## Films that contain indium compared by electron affinity and ionisation energy

These 10 films that contain indium are listed with their electron affinity and ionisation energy, which we calculated with HSE06@PBE in GPAW. The atoms sit where a prior PBE relaxation put them.

```
crystal	crystal structure	film	electron affinity (eV)	ionisation energy (eV)
NaInF4(11-20)	R-3m	7.8 Å	3.7	9.9
Ga3InN4(010)	Cm	8.3 Å	4.3	6.4
LiInTe2(110)	I-42d	9.2 Å	3.7	6.1
AlIn3P4(010)	Cm	4.1 Å	3.4	6.0
InP(110)	zinc blende	12.6 Å	4.0	5.6
AlInAs2(11-20)	R3m	8.4 Å	3.7	5.5
GaInAsP(010)	Cm	10.3 Å	3.8	5.5
Al2InSb3(11-20)	P3m1	9.0 Å	3.7	5.1
In3SbAsP(100)	–	9 Å, As at the surface	3.9	5.0
InSb(110)	–	9 Å, Sb at the surface	3.7	4.8
```

The ionisation energy spans from InSb(110), at 4.8 eV, to NaInF4(11-20), at 9.9 eV. Plot ionisation energy against electron affinity for this set and you get a scatter without an obvious trend. Split the table: the 3 crystals that contain antimony average 5.0 eV in ionisation energy, the remaining ones 6.4 eV.